### Films with (100) faces and their work function and density of states near the Fermi level

This table contains 11 films with (100) faces. Their work function and density of states near the Fermi level were computed with LDA in Quantum ESPRESSO 7.5. Before the present calculations, all structures had been relaxed using PBEsol.

```
crystal,crystal structure,film,work function (eV),DOS within 0.2 eV of the Fermi level (states/eV per atom)
ZrTi(100),–,"8 Å, Ti at the surface",3.4,1.40
Zr4ZnPt(100),–,"11 Å, Zr at the surface",4.1,1.21
CoNiSi(100),Pnma,9.8 Å,4.7,0.93
BaNi2AsP(100),I4mm,7.9 Å,3.9,0.84
MoAs2(100),I4/mmm,8.4 Å,4.7,0.80
TiNiGe2(100),Pmn2_1,9.7 Å,4.5,0.56
Nb2Te3(100),C2/m,6.2 Å,4.8,0.55
TaNbN2(100),Imm2,8.8 Å,4.5,0.54
CoNiSi4(100),P4/nmm,5.6 Å,5.1,0.47
GaSb(100),–,"14 Å, Sb at the surface",4.5,0.44
RuPbO4(100),P-42_1m,7.1 Å,5.6,0.41
```

The highest density of states near the Fermi level in the table is found for ZrTi(100) (1.40 states/eV per atom), the lowest for RuPbO4(100) (0.41 states/eV per atom). Crystals with a higher density of states near the Fermi level tend to have a smaller work function. An exception is formed by Nb2Te3(100) and GaSb(100): Nb2Te3(100) has the higher density of states near the Fermi level (0.55 states/eV per atom against 0.44 states/eV per atom), yet its work function is larger (4.8 eV against 4.5 eV).